## Computed minimum direct gaps for a set of crystals that contain nitrogen

This table collects the minimum direct gaps of 10 crystals that contain nitrogen. The values come from LDA calculations carried out in GPAW 26.7.0 with local orbitals. The crystal structures were relaxed beforehand with PBEsol. Mean atomic mass is determined by the formula and was not calculated. Calculations of this kind do not show whether all of these crystals can be made. Some exist only on paper.

| crystal | mean atomic mass (u) | minimum direct gap (eV) |
|---|---|---|
| AlSnBrN2 (I-4m2) | 51 | 0.2 |
| GaIn2BN4 (Pm) | 46 | 0.8 |
| ZrSi5N8 (R-3m) | 25 | 1.3 |
| HfSi5N8 (R-3m) | 31 | 1.6 |
| Sc2InN3 (P-3m1) | 41 | 2.0 |
| Si5GeN8 (R-3m) | 23 | 2.3 |
| Si5SnN8 (R-3m) | 27 | 2.4 |
| NaNO3 (R-3c) | 17 | 3.2 |
| SiGeN2O (Cm) | 29 | 3.9 |
| BeSiN2 (Pna2_1) | 16 | 5.6 |

No crystal in the table exceeds the minimum direct gap of BeSiN2, which is 5.6 eV. None falls below that of AlSnBrN2, which is 0.2 eV. The minimum direct gap and the mean atomic mass broadly move in opposite directions across the table. The trend does not hold for SiGeN2O against Si5GeN8. Although SiGeN2O has a larger minimum direct gap, 3.9 eV compared with 2.3 eV, its mean atomic mass of 29 u is higher than the 23 u of Si5GeN8.